## Films with (010) faces compared by work function, surface energy and mean nearest-neighbour distance

The work function, surface energy and mean nearest-neighbour distance of 10 films with (010) faces were calculated with PBE, using VASP 6.6.1, and are collected in the table.

| crystal | crystal structure | film | work function (eV) | surface energy (J/m²) | mean nearest-neighbour distance (Å) |
|---|---|---|---|---|---|
| YTlGe(010) | Cmcm | 10.3 Å | 3.349 | 0.9 | 2.950 |
| RhIrO4(010) | Cmmm | 12.9 Å | 6.255 | 1.1 | 1.970 |
| ZrSiGe(010) | Fdd2 | 11.4 Å | 3.531 | 1.6 | 2.639 |
| ZrNbZn2(010) | Amm2 | 6.3 Å | 3.592 | 1.6 | 2.627 |
| ScNiSi(010) | Pnma | 4.0 Å | 3.840 | 1.8 | 2.384 |
| PtIrSi2(010) | P2_1/m | 5.4 Å | 4.817 | 1.8 | 2.366 |
| NiSi(010) | Pnma | 8.4 Å | 4.809 | 1.8 | 2.267 |
| ZrHfSi2(010) | Pmc2_1 | 10.6 Å | 3.861 | 2.3 | 2.573 |
| Nb2WCN2(010) | Amm2 | 17.7 Å | 3.834 | 2.9 | 2.186 |
| MgZnO2(010) | Cmmm | 7.9 Å | 5.074 | 3.0 | 1.914 |

Of all the entries, YTlGe(010) has the largest mean nearest-neighbour distance, at 2.950 Å. The smallest is that of MgZnO2(010), at 1.914 Å. Crystals with a larger work function mostly have a smaller mean nearest-neighbour distance. Compare PtIrSi2(010) with Nb2WCN2(010): the work function is 4.817 eV and 3.834 eV respectively, so PtIrSi2(010) has the larger work function, yet its mean nearest-neighbour distance is larger (2.366 Å against 2.186 Å).